Below are 6 films with (10-10) faces that contain tin with their work function and density of states near the Fermi level. The values were calculated with PBEsol, using GPAW 26.7.0. The structures used here were relaxed beforehand with PBE.

```
crystal              crystal structure                     film  work function (eV)  DOS within 0.2 eV of the Fermi level (states/eV per atom)
Nb3Mn3Sn2As4(10-10)                  –   9 Å, Sn at the surface                 4.6                                                       0.86
YAuSn(10-10)                         –   8 Å, Sn at the surface                 4.6                                                       0.53
Cu3AuSn4(10-10)                  P-3m1                    3.7 Å                 4.4                                                       0.52
AuPdSn2(10-10)                       –  15 Å, Sn at the surface                 4.3                                                       0.46
AuSn(10-10)                  NiAs type                   15.3 Å                 4.3                                                       0.44
CuAuSn2(10-10)                   P-3m1                   14.9 Å                 4.2                                                       0.41
```

In most cases, the crystal with the higher density of states near the Fermi level also has the larger work function. The density of states near the Fermi level is highest for Nb3Mn3Sn2As4(10-10) (0.86 states/eV per atom) and lowest for CuAuSn2(10-10) (0.41 states/eV per atom).